**Volume per atom, density and band gap, computed for crystals of space group P3m1**

The following table gives volume per atom, density and band gap for 9 crystals of space group P3m1, as calculated by VASP at the HSE06 level. Unlike the other columns, mean atomic mass does not come from the calculations but from the formula.

```
crystal	volume per atom (Å³)	mean atomic mass (u)	density (g/cm³)	band gap (eV)
TiTaMoC3	10.348	60.1	9.65	0.00
GaInSb2	31.900	107.0	5.57	0.00
Ga2SbAs	25.858	84.0	5.40	0.00
CdHgSeS	27.508	106.0	6.40	0.78
Cd3Se2S	27.823	87.9	5.24	1.57
ZnCdSe2	25.995	83.9	5.36	1.64
MgHgS2	24.337	72.3	4.93	1.75
SiC	10.263	20.0	3.24	2.67
GaBN2	8.538	27.1	5.28	4.91
```

Similar density does not imply similar band gap: ZnCdSe2 has 5.36 g/cm³ and 1.64 eV, GaBN2 has 5.28 g/cm³ and 4.91 eV. Crystals with a higher density tend to have a smaller band gap. CdHgSeS departs from the tendency relative to Ga2SbAs: density 6.40 g/cm³ against 5.40 g/cm³, band gap 0.78 eV against 0.00 eV. Its band gap is thus larger although its density is higher.